## Computed Debye temperature and volume per atom of selected crystals that contain vanadium

For each of 8 crystals that contain vanadium, the table records the Debye temperature and volume per atom as calculated with PET-OMat-S in UPET 0.3.1.

| crystal | structure | elastic Debye temperature (K) | volume per atom (Å³) |
|---|---|---|---|
| VRh3 | Cu3Au type | 515.03 | 13.72 |
| TiV3Co4Si4 | Pm | 583.93 | 12.29 |
| LiLaVAs2 | Pmmm | 335.68 | 19.81 |
| HfTiVN3 | P-3m1 | 603.48 | 10.09 |
| HfVGe2 | R-3m | 250.26 | 17.78 |
| NbVC2 | P-6 | 581.43 | 11.12 |
| TaVNi6 | Pmm2 | 427.27 | 11.74 |
| Ti3VO8 | C2/m | 746.06 | 10.61 |

A larger volume per atom generally goes with a lower Debye temperature in this table, with some exceptions. One exception is VRh3: its volume per atom of 13.72 Å³ is larger than the 11.74 Å³ of TaVNi6, but its Debye temperature, 515.03 K, is higher than that of TaVNi6, 427.27 K.